# Mean nearest-neighbour distance and Fermi velocity of crystals of space group R-3m

For 13 crystals of space group R-3m, the mean nearest-neighbour distance and Fermi velocity were calculated with LDA using SIESTA, and the results are given below. The mean atomic mass listed in the table follows from the formula of each crystal rather than from the computed results.

| crystal | mean nearest-neighbour distance (Å) | mean atomic mass (u) | mean Fermi velocity (×10⁵ m/s) |
|---|---|---|---|
| Zr2NO | 2.2434 | 53.11 | 7.5 |
| ZnPbTe2 | 2.9472 | 131.94 | 6.1 |
| AlInP2 | 2.5748 | 50.94 | 5.9 |
| ZnCdTe2 | 2.8697 | 108.25 | 5.8 |
| TiMoC2 | 2.1369 | 41.96 | 5.4 |
| TaAl | 2.8444 | 103.97 | 5.1 |
| Nb2SiC | 2.3042 | 56.48 | 4.8 |
| NiW | 2.6171 | 121.27 | 4.4 |
| TiTa | 2.8776 | 114.41 | 4.3 |
| NiMo | 2.6146 | 77.32 | 4.3 |
| W2N | 2.1431 | 127.23 | 4.2 |
| TiGe | 2.5665 | 60.25 | 3.9 |
| Hf2SiO | 2.3640 | 100.27 | 3.7 |

Of all entries, Zr2NO has the highest Fermi velocity, at 7.5 ×10⁵ m/s, and Hf2SiO the lowest, at 3.7 ×10⁵ m/s. When the crystals are ordered by Fermi velocity, the values of the mean atomic mass show no clear trend. The Fermi velocity of AlInP2 is 5.9 ×10⁵ m/s and that of ZnCdTe2 is 5.8 ×10⁵ m/s, so the two are close in this respect. Their mean atomic mass, however, is 50.94 u and 108.25 u respectively.